**The calculated maximum zone-centre phonon frequency without LO shift, formation energy and lattice parameter a of a set of crystals of the CdI2 type**

Here are 6 crystals of the CdI2 type, each with its maximum zone-centre phonon frequency without LO shift, formation energy and lattice parameter a as calculated using PBE in CP2K.

| crystal | max. phonon at Γ, no LO shift (cm⁻¹) | formation energy (eV/atom) | a (Å) |
|---|---|---|---|
| V2C | 673.9 | −0.517 | 2.890 |
| Cr2C | 689.3 | −0.037 | 2.828 |
| BaSi2 | 387.1 | −0.304 | 4.071 |
| SrSi2 | 402.7 | −0.317 | 3.977 |
| Ta2C | 645.9 | −0.702 | 3.111 |
| NbMo2 | 230.6 | −0.085 | 4.529 |

Rank these crystals by lattice parameter a and you get precisely their ranking by maximum zone-centre phonon frequency without LO shift, turned upside down. If the table is split in two, the 3 crystals that contain carbon average 2.943 Å in lattice parameter a, while the remaining ones average 4.192 Å. For lattice parameter a, NbMo2 sits at the upper end of the table with 4.529 Å and Cr2C at the lower end with 2.828 Å.